## Table: band gaps of crystals of four elements

Here are band gaps for 11 crystals of four elements. None of these are measured. They were calculated with PBE in GPAW with local orbitals. The atomic positions and cells were first relaxed with PBEsol. The mean atomic mass is not a calculated result. It follows from the formula. With PBE, calculated band gaps are usually too small compared with measurement.

```
crystal      structure  mean atomic mass (u)  band gap (eV)
AlGaIn2Se6       P-6m2                    80           0.00
SrHfBi2Sb4      P4/mmm                   146           0.00
SrHfZn4Sb4        P2/m                   101           0.00
Ti4AlSnC2        P-6m2                    45           0.00
Ba2CaWS6          I4/m                    69           0.28
Al4SbAsP2           Pm                    46           0.58
ScAlIn2N4         P2/m                    45           0.93
AlGaInN3        Cmc2_1                    42           1.45
MgZnSn2O6           R3                    42           1.94
Si3GeSn2N8          Pm                    36           2.02
Hf2TiSi3O12         P2                    38           4.24
```

Group the crystals. 3 of them contain antimony, with a mean band gap of 0.19 eV. The others give a mean of 1.36 eV. Compare band gap and mean atomic mass. In most cases, the crystal with the larger band gap has the lower mean atomic mass. Ba2CaWS6 and Ti4AlSnC2 are one exception. The band gap of Ba2CaWS6 is larger (0.28 eV against 0.00 eV). But its mean atomic mass is higher (69 u against 45 u).